Young's modulus, longitudinal speed of sound, bulk modulus and elastic constant C33 across crystals of space group R3m

We calculated the Young's modulus, longitudinal speed of sound, bulk modulus and elastic constant C33 of 17 crystals of space group R3m. The method was Stillinger-Weber, and the runs were done in LAMMPS.

<table>
<tr><th>crystal</th><th>Young's modulus (GPa)</th><th>longitudinal speed of sound (km/s)</th><th>bulk modulus (GPa)</th><th>C33 (GPa)</th></tr>
<tr><td>Hg5Te2Se3</td><td>43.88</td><td>2.9</td><td>47</td><td>74.4</td></tr>
<tr><td>Cd2Hg2Te3Se</td><td>47.94</td><td>3.1</td><td>45</td><td>73.2</td></tr>
<tr><td>Cd2Hg5Se7</td><td>57.71</td><td>3.3</td><td>52</td><td>87.0</td></tr>
<tr><td>Hg5Se2S3</td><td>58.49</td><td>3.4</td><td>61</td><td>96.1</td></tr>
<tr><td>Zn4HgTe5</td><td>49.88</td><td>3.5</td><td>50</td><td>76.1</td></tr>
<tr><td>Zn6HgTe7</td><td>50.53</td><td>3.5</td><td>50</td><td>77.6</td></tr>
<tr><td>ZnCdTe2</td><td>53.63</td><td>3.6</td><td>48</td><td>73.9</td></tr>
<tr><td>Cd2Hg5S7</td><td>74.93</td><td>3.9</td><td>66</td><td>112.0</td></tr>
<tr><td>Zn2Hg3Se2S3</td><td>73.17</td><td>4.0</td><td>71</td><td>115.2</td></tr>
<tr><td>Cd8TeSe4S3</td><td>81.22</td><td>4.2</td><td>55</td><td>104.0</td></tr>
<tr><td>Cd4HgS5</td><td>93.94</td><td>4.6</td><td>62</td><td>120.0</td></tr>
<tr><td>Zn2TeSe</td><td>86.20</td><td>4.7</td><td>78</td><td>118.8</td></tr>
<tr><td>Zn2Cd2HgS5</td><td>91.77</td><td>4.9</td><td>78</td><td>130.5</td></tr>
<tr><td>Zn3Cd2Te2S3</td><td>87.39</td><td>4.9</td><td>80</td><td>117.0</td></tr>
<tr><td>Zn4CdTe2S3</td><td>95.31</td><td>5.3</td><td>91</td><td>125.0</td></tr>
<tr><td>Zn3CdSeS3</td><td>96.59</td><td>5.4</td><td>82</td><td>141.0</td></tr>
<tr><td>Zn5TeS4</td><td>94.45</td><td>5.9</td><td>106</td><td>130.9</td></tr>
</table>

Zn3CdSeS3 has the highest elastic constant C33 here, 141.0 GPa. Cd2Hg2Te3Se has the lowest, 73.2 GPa. Now compare the Young's modulus with the elastic constant C33. Crystals whose Young's modulus is higher mostly have a higher elastic constant C33 too. This is a tendency, not a strict rule. Compare ZnCdTe2 with Zn4HgTe5. The Young's modulus is 53.63 GPa for ZnCdTe2 and 49.88 GPa for Zn4HgTe5. The elastic constant C33 is 73.9 GPa for ZnCdTe2 and 76.1 GPa for Zn4HgTe5. So here the trend breaks, since the elastic constant C33 of ZnCdTe2 is lower. The same thing happens with Cd8TeSe4S3 and Zn2Hg3Se2S3. Cd8TeSe4S3 has a Young's modulus of 81.22 GPa, and Zn2Hg3Se2S3 has 73.17 GPa. That gives Cd8TeSe4S3 the higher Young's modulus. But in elastic constant C33 it is 104.0 GPa against 115.2 GPa, so Cd8TeSe4S3's elastic constant C33 is lower. Now split the table. 10 crystals contain sulfur. Their mean elastic constant C33 is 119.2 GPa. The others average 83.0 GPa.